Using FLEUR, the maximum atomic spin moments were calculated at the LDA (VWN) level for 10 crystals that contain manganese, and the values are summarised in the following table. Prior to these calculations, all structures were relaxed with PBEsol. The column for mean atomic mass requires no calculation, since it is fixed by the formula of each crystal.

```
crystal                    max. spin moment of an atom (μB)  mean atomic mass (u)
MnBiSeS (P3m1)                                         2.61                 93.74
Li2MnN2 (P-3m1)                                        2.59                 19.37
Y2Mn2AlSb (Amm2)                                       2.62                 72.74
MnAu (CsCl type)                                       3.76                125.95
KMnF3 (cubic perovskite)                               4.31                 30.21
NaMnH3 (cubic perovskite)                              3.64                 16.19
MnNi5PtRu (Immm)                                       3.21                 80.57
MnFe3Ni4 (P2/m)                                        2.43                 57.16
MnNi2Pt3Ru2 (Cmmm)                                     2.38                119.96
MnFe2Ni5Pd4 (Pmm2)                                     3.59                 73.81
```

KMnF3 shows the largest maximum atomic spin moment (4.31 μB) and MnNi2Pt3Ru2 the smallest (2.38 μB). The data show no consistent trend linking the maximum atomic spin moment to the mean atomic mass.